Calculated shear modulus and elastic constant C13 across crystals that contain tellurium

Below are calculated shear modulus and elastic constant C13 for 9 crystals that contain tellurium. The calculations used Stillinger-Weber and ran in LAMMPS. The mean atomic mass is bookkeeping. It follows from the formula of each crystal.

```
crystal              shear modulus (GPa)  mean atomic mass (u)  C13 (GPa)
Hg4Te3Se (I-42m)                    15.3                 158.0      36.83
Zn4HgTe5 (I-4)                      18.9                 110.0      40.47
Cd3TeS2 (I-4m2)                     30.2                  88.2      38.29
Zn3CdTeS3 (P3m1)                    38.3                  66.5      57.59
Zn3CdTe2Se2 (P-4m2)                 25.4                  90.2      47.82
Zn4TeSe3 (R3m)                      31.9                  78.3      45.59
Cd6Hg2Te6SeS (R3m)                  20.7                 122.0      29.75
Zn4TeSe2S (P-42m)                   33.2                  72.4      59.91
ZnHg4Te4Se (R3m)                    16.1                 145.7      32.67
```

- Zn4TeSe2S has the highest elastic constant C13 in the table, at 59.91 GPa. Cd6Hg2Te6SeS has the lowest, at 29.75 GPa.
- Sort the crystals by elastic constant C13, and the mean atomic mass mostly falls as you go.
- Not every crystal fits. Hg4Te3Se has a higher elastic constant C13 than Cd6Hg2Te6SeS, 36.83 GPa against 29.75 GPa. Yet its mean atomic mass is higher, 158.0 u against 122.0 u.
- On average, the elastic constant C13 is 34.93 GPa for the 4 crystals that contain mercury, and 49.84 GPa for the others.